**Crystals of space group Ccce, with lattice parameter b, lattice parameter a and density**

Calculated lattice parameter b, lattice parameter a and density are tabulated for 9 crystals of space group Ccce. Calculations were done with PBE in SIESTA.

```
crystal  b (Å)   a (Å)  density (g/cm³)
Al4Co    11.04  5.4854              3.3
Al4Pt    11.70  5.4894              5.6
IrSn4    11.70  6.4580              9.2
CuSn4    12.00  6.4559              7.2
In4Pd    12.14  6.4311              7.5
Al4Pd    11.84  5.4406              4.0
In4Ag    12.50  6.4664              7.1
PdSn4    11.74  6.5748              7.6
In4Cu    12.14  6.2946              7.1
```

Where the lattice parameter a is larger, the density is usually higher as well. Against this trend, the density of In4Ag (7.1 g/cm³) is lower than that of In4Pd (7.5 g/cm³), even though the lattice parameter a of In4Ag (6.4664 Å) is larger than that of In4Pd (6.4311 Å). The largest lattice parameter a is found for PdSn4 (6.5748 Å), the smallest for Al4Pd (5.4406 Å). A mean lattice parameter a of 5.4718 Å is found for the 3 crystals that contain aluminium, against 6.4468 Å for the rest. PBE usually overestimates volumes slightly, and densities are then slightly too low.